## Computed lattice parameter a and density of states near the Fermi level of selected crystals of space group P-6m2 that contain carbon

ABINIT calculations at the PBE level gave the lattice parameter a and density of states near the Fermi level of 11 crystals of space group P-6m2 that contain carbon shown in the table.

\begin{tabular}{lrr}
\hline
crystal & a (Å) & DOS within 0.2 eV of the Fermi level (states/eV per atom) \\
\hline
WMo2C3 & 2.92 & 0.196 \\
Ti4ZnGaC2 & 3.07 & 0.597 \\
Ti4ZnGeC2 & 3.08 & 0.485 \\
Ti4ZnSnC2 & 3.12 & 0.463 \\
Ti4ZnPbC2 & 3.15 & 0.490 \\
KAgMo2C2 & 3.16 & 0.607 \\
TiWPC & 3.19 & 0.417 \\
HfTaC2 & 3.20 & 0.535 \\
NbVC2 & 3.60 & 0.608 \\
Sc2CO & 3.81 & 0.062 \\
In2CO & 3.92 & 0.137 \\
\hline
\end{tabular}

The lattice parameter a ranges from 2.92 Å for WMo2C3 to 3.92 Å for In2CO. No clear relation between the density of states near the Fermi level and the lattice parameter a can be seen in this table.